## Ionisation energy, surface energy, band gap and electron affinity for films that contain gallium

The table below lists the ionisation energy, surface energy, band gap and electron affinity of 12 films that contain gallium. All values were calculated with PBE in Quantum ESPRESSO.

```
crystal	crystal structure	film	ionisation energy (eV)	surface energy (J/m²)	band gap (eV)	electron affinity (eV)
ScGaO3(100)	C2/m	6.3 Å	6.6	0.47	3.561	3.06
AlGa2N3(010)	Imm2	14.3 Å	5.9	1.73	1.995	3.86
Ga3As2N(100)	Imm2	3.8 Å	5.4	0.37	1.885	3.56
GaAlP2(11-20)	P3m1	9.7 Å	5.6	0.73	1.689	3.93
Ga2In3P5(100)	I-4m2	4.1 Å	5.3	0.49	1.382	3.94
AlGaInAs3(11-20)	P3m1	8.3 Å	5.1	0.51	1.193	3.90
Al2GaIn2Sb5(100)	Imm2	4.5 Å	5.0	0.36	1.185	3.77
GaAlSb2(11-20)	R3m	4.4 Å	5.0	0.40	1.165	3.81
Ga3In2As5(11-20)	R3m	8.4 Å	4.9	0.45	0.952	3.99
GaInSb2(11-20)	R3m	9.1 Å	4.6	0.35	0.624	3.95
GaInAsN(11-20)	R3m	7.6 Å	5.0	0.52	0.499	4.53
GaInSbAs(100)	Pmm2	19.7 Å	4.5	0.36	0.168	4.37
```

The largest band gap belongs to ScGaO3(100) (3.561 eV), and the smallest to GaInSbAs(100) (0.168 eV). Crystals with a higher ionisation energy mostly have a larger band gap as well. GaInAsN(11-20) and Ga3In2As5(11-20) go against this. With 5.0 eV, GaInAsN(11-20) has the higher ionisation energy (for Ga3In2As5(11-20) it is 4.9 eV), but the band gap of GaInAsN(11-20), 0.499 eV, is smaller than that of Ga3In2As5(11-20), 0.952 eV. We can split the table into two groups: 7 crystals that contain indium, with a mean band gap of 0.858 eV, and the rest, with a mean of 2.059 eV.